I calculated the maximum atomic spin moments of 8 crystals that contain iron with WC, using FLEUR, and put the results in the table below. I took the crystal structures from an earlier relaxation with PBEsol and did not relax them again. I didn't compute the mean atomic mass. It is simply worked out from the formula.

| crystal | max. spin moment of an atom (μB) | mean atomic mass (u) |
|---|---|---|
| FePt (R-3m) | 2.47 | 125.5 |
| FeNi2Pt (P2/m) | 2.96 | 92.1 |
| FeNi6Pt (Cmcm) | 2.86 | 75.4 |
| Fe3Sn (Cu3Au type) | 2.22 | 71.6 |
| ZnFeCo2 (Heusler) | 2.59 | 59.8 |
| Mn3Fe (Fm-3m) | 0.00 | 55.2 |
| LaFeO3 (cubic perovskite) | 2.34 | 48.6 |
| FeB (Pnma) | 1.17 | 33.3 |

I get the largest maximum atomic spin moment for FeNi2Pt, 2.96 μB, and the smallest maximum atomic spin moment for Mn3Fe, 0.00 μB. In general, the mean atomic mass and the maximum atomic spin moment go up together here. Where the mean atomic mass is higher, the maximum atomic spin moment tends to be larger too. I'd point to FePt and FeNi6Pt as one exception. The mean atomic mass is 125.5 u for FePt and 75.4 u for FeNi6Pt, while the maximum atomic spin moment is 2.47 μB for FePt and 2.86 μB for FeNi6Pt, so the maximum atomic spin moment of FePt is smaller despite its higher mean atomic mass. Averaged over the 3 crystals that contain platinum, the maximum atomic spin moment is 2.76 μB. For the rest it is 1.66 μB.